# Data brief: formation energy, density and mean nearest-neighbour distance of crystals that contain phosphorus

Calculated values of formation energy, density and mean nearest-neighbour distance are given for 16 crystals that contain phosphorus. The calculations used PET-MAD-S 1.6+D3(BJ) in UPET. Mean atomic masses are given for reference and follow from the formulae.

```json
[
  {"crystal": "K5AuAsP", "structure": "P6_3mc", "formation energy (eV/atom)": -0.56, "density (g/cm³)": 3.20, "mean atomic mass (u)": 62.29, "mean nearest-neighbour distance (Å)": 2.9297},
  {"crystal": "K2AuP", "structure": "Cmcm", "formation energy (eV/atom)": -0.61, "density (g/cm³)": 4.73, "mean atomic mass (u)": 76.53, "mean nearest-neighbour distance (Å)": 2.8369},
  {"crystal": "TaNbP2", "structure": "Cc", "formation energy (eV/atom)": -1.11, "density (g/cm³)": 8.96, "mean atomic mass (u)": 83.95, "mean nearest-neighbour distance (Å)": 2.5186},
  {"crystal": "Al4Sb3P", "structure": "P-43m", "formation energy (eV/atom)": -0.29, "density (g/cm³)": 3.93, "mean atomic mass (u)": 63.02, "mean nearest-neighbour distance (Å)": 2.5130},
  {"crystal": "Al4As3P", "structure": "P-43m", "formation energy (eV/atom)": -0.62, "density (g/cm³)": 3.43, "mean atomic mass (u)": 45.46, "mean nearest-neighbour distance (Å)": 2.4076},
  {"crystal": "AlInP2", "structure": "R3m", "formation energy (eV/atom)": -0.51, "density (g/cm³)": 3.73, "mean atomic mass (u)": 50.94, "mean nearest-neighbour distance (Å)": 2.4014},
  {"crystal": "Ga3As2P", "structure": "P6_3mc", "formation energy (eV/atom)": -0.45, "density (g/cm³)": 5.00, "mean atomic mass (u)": 65.00, "mean nearest-neighbour distance (Å)": 2.3954},
  {"crystal": "AlGa3As2P2", "structure": "Fmm2", "formation energy (eV/atom)": -0.52, "density (g/cm³)": 4.38, "mean atomic mass (u)": 55.99, "mean nearest-neighbour distance (Å)": 2.3840},
  {"crystal": "Ga10SbAsP8", "structure": "Pm", "formation energy (eV/atom)": -0.45, "density (g/cm³)": 4.53, "mean atomic mass (u)": 57.09, "mean nearest-neighbour distance (Å)": 2.3603},
  {"crystal": "Ga4AsP3", "structure": "Amm2", "formation energy (eV/atom)": -0.49, "density (g/cm³)": 4.52, "mean atomic mass (u)": 55.84, "mean nearest-neighbour distance (Å)": 2.3584},
  {"crystal": "AlGa5P6", "structure": "Cm", "formation energy (eV/atom)": -0.55, "density (g/cm³)": 3.89, "mean atomic mass (u)": 46.79, "mean nearest-neighbour distance (Å)": 2.3486},
  {"crystal": "ZnAlPS", "structure": "R3m", "formation energy (eV/atom)": -0.90, "density (g/cm³)": 3.27, "mean atomic mass (u)": 38.85, "mean nearest-neighbour distance (Å)": 2.3077},
  {"crystal": "Ag3PS4", "structure": "I-42m", "formation energy (eV/atom)": -0.30, "density (g/cm³)": 4.70, "mean atomic mass (u)": 60.35, "mean nearest-neighbour distance (Å)": 2.2391},
  {"crystal": "AlGa2BP4", "structure": "Cm", "formation energy (eV/atom)": -0.42, "density (g/cm³)": 3.53, "mean atomic mass (u)": 37.64, "mean nearest-neighbour distance (Å)": 2.1633},
  {"crystal": "GaBP2", "structure": "R3m", "formation energy (eV/atom)": -0.26, "density (g/cm³)": 3.81, "mean atomic mass (u)": 35.62, "mean nearest-neighbour distance (Å)": 2.0652},
  {"crystal": "AuPF4", "structure": "Cmmm", "formation energy (eV/atom)": -1.33, "density (g/cm³)": 5.55, "mean atomic mass (u)": 50.66, "mean nearest-neighbour distance (Å)": 1.8441}
]
```

The mean nearest-neighbour distance of K5AuAsP is the largest in the table, at 2.9297 Å, and that of AuPF4 the smallest, at 1.8441 Å. On the whole, the mean nearest-neighbour distance rises with the mean atomic mass. Ag3PS4 and Al4As3P run against this: Ag3PS4 has the higher mean atomic mass (60.35 u against 45.46 u), yet its mean nearest-neighbour distance is smaller, 2.2391 Å against 2.4076 Å.